## Computed change in volume per atom and distance to the site's neighbours of selected arsenic-doped crystals

The table below lists the change in volume per atom and distance to the site's neighbours of 9 arsenic-doped crystals, calculated with PET-OMAD-S in UPET.

```
crystal,crystal structure,defect,change in volume (%),mean distance to neighbours (Å)
InAlSb2,R3m,"As-doped, cell of 28 atoms",-1.669,2.577
NaAu2,cubic Laves,"As-doped, cell of 24 atoms",-0.782,3.226
Pb4SeS3,Pm-3m,"As-doped, cell of 32 atoms",-0.624,2.912
Si5Ge7,C2,"As-doped, cell of 36 atoms",0.281,2.482
Si,diamond,"As-doped, cell of 32 atoms",0.306,2.426
NbN,WC type,"As-doped, cell of 36 atoms",0.521,2.347
MnSi2,I4/mcm,"As-doped, cell of 24 atoms",0.824,2.445
GaN,zinc blende,"As-doped, cell of 54 atoms",2.994,2.241
RuO2,P4_2/mnm,"As-doped, cell of 24 atoms",5.405,2.237
```

- The distance to the site's neighbours and the change in volume per atom broadly move in opposite directions. A crystal with a larger distance to the site's neighbours will usually have a smaller change in volume per atom, though not always.
- As-doped NaAu2 and As-doped InAlSb2 go against this tendency. The distance to the site's neighbours is larger for As-doped NaAu2 (3.226 Å) than for As-doped InAlSb2 (2.577 Å), whereas the change in volume per atom of As-doped NaAu2, -0.782 %, is larger than that of As-doped InAlSb2, -1.669 %.
- The largest distance to the site's neighbours here is that of As-doped NaAu2, 3.226 Å, and the smallest is found for As-doped RuO2, 2.237 Å.